For this report, the energy above the bulk, band gap and ionisation energy of 9 sheets that contain germanium were calculated with PBE+D3(BJ) using VASP 6.6.1, and the results are collected in the following table.

```
crystal           form  energy above the bulk (J/m²)  band gap (eV)  ionisation energy (eV)
CrGeTe3   single layer                           0.4            0.2                    4.80
GeSn3Se8      2 layers                           0.4            0.3                    5.82
SiGe5P6       2 layers                           0.5            0.8                    4.98
GeSnS4        2 layers                           0.3            0.9                    6.44
SiGe2P3       2 layers                           0.5            0.9                    5.00
SiGeP2    single layer                           0.4            1.7                    5.66
CdGeI4        2 layers                           0.2            1.9                    5.85
GeAsSe    single layer                           0.4            1.9                    5.64
NaGeI3        2 layers                           0.3            2.6                    5.93
```

There is a tendency in the table for a higher ionisation energy to go together with a lower energy above the bulk, even if not every crystal fits it. SiGe2P3 does not follow this trend, however: its ionisation energy is higher than that of CrGeTe3 (5.00 eV against 4.80 eV), yet its energy above the bulk, 0.5 J/m², is higher than the 0.4 J/m² of CrGeTe3. In terms of ionisation energy, GeSn3Se8 and CdGeI4 are almost the same (5.82 eV against 5.85 eV), whereas their energy above the bulk is clearly different (0.4 J/m² against 0.2 J/m²).